## Table: density of states near the Fermi level, elastic constant C44, Poisson's ratio and elastic constant C11 of crystals of space group F-43m

We ran PBE calculations in VASP for 6 crystals of space group F-43m. The table gives the resulting density of states near the Fermi level, elastic constant C44, Poisson's ratio and elastic constant C11 for each of them.

| crystal | DOS within 0.2 eV of the Fermi level (states/eV per atom) | C44 (GPa) | Poisson's ratio | C11 (GPa) |
|---|---|---|---|---|
| BaPbSO6 | 1.32 | 17 | 0.3595 | 151 |
| Li2PtSb | 0.31 | 57 | 0.3361 | 94 |
| AlNiAgRu | 1.09 | 77 | 0.3873 | 186 |
| AlCoAgRu | 1.08 | 82 | 0.3792 | 186 |
| AlCuWMo | 0.55 | 94 | 0.3992 | 207 |
| Be5Au | 0.16 | 112 | 0.1696 | 313 |

- The highest density of states near the Fermi level in the table belongs to BaPbSO6, with 1.32 states/eV per atom, and the lowest to Be5Au, with 0.16 states/eV per atom.
- The density of states near the Fermi level and the elastic constant C44 tend to move in opposite directions: where the density of states near the Fermi level is higher, the elastic constant C44 is usually lower.
- AlCoAgRu and Li2PtSb go against this tendency. With a density of states near the Fermi level of 1.08 states/eV per atom, AlCoAgRu is above Li2PtSb (0.31 states/eV per atom), while the elastic constant C44 of AlCoAgRu, 82 GPa, is higher than that of Li2PtSb, 57 GPa.